## Calculated minimum direct gap and mean nearest-neighbour distance of sheets that contain tellurium

This table gathers minimum direct gap and mean nearest-neighbour distance for 12 sheets that contain tellurium. All of them came from PBE calculations run in GPAW 26.7.0.

```
crystal        minimum direct gap (eV)  mean nearest-neighbour distance (Å)
Y2Te2S                           1.381                                2.959
AlBi2SbTe6                       0.881                                2.928
Bi2Sb2Te2SeS3                    1.196                                2.798
BiAsTe2S                         1.087                                2.845
Bi4Te3S3                         1.253                                2.873
Al4Te2SeS                        1.391                                2.522
InBi2SbTe6                       0.875                                3.023
GaBi2SbTe6                       0.645                                2.951
Ga6Te3SeS2                       1.412                                2.481
GaInTe3                          0.262                                2.742
In4Te3Se2S                       0.315                                2.694
Sc3BiTe4Se2                      0.760                                2.836
```

At one end of the range was Ga6Te3SeS2, with a minimum direct gap of 1.412 eV. At the other was GaInTe3, with 0.262 eV. Across these crystals, the mean nearest-neighbour distance and the minimum direct gap appeared to vary independently. The mean nearest-neighbour distance hardly separated Y2Te2S from GaBi2SbTe6 (2.959 Å against 2.951 Å). The minimum direct gap did, at 1.381 eV against 0.645 eV.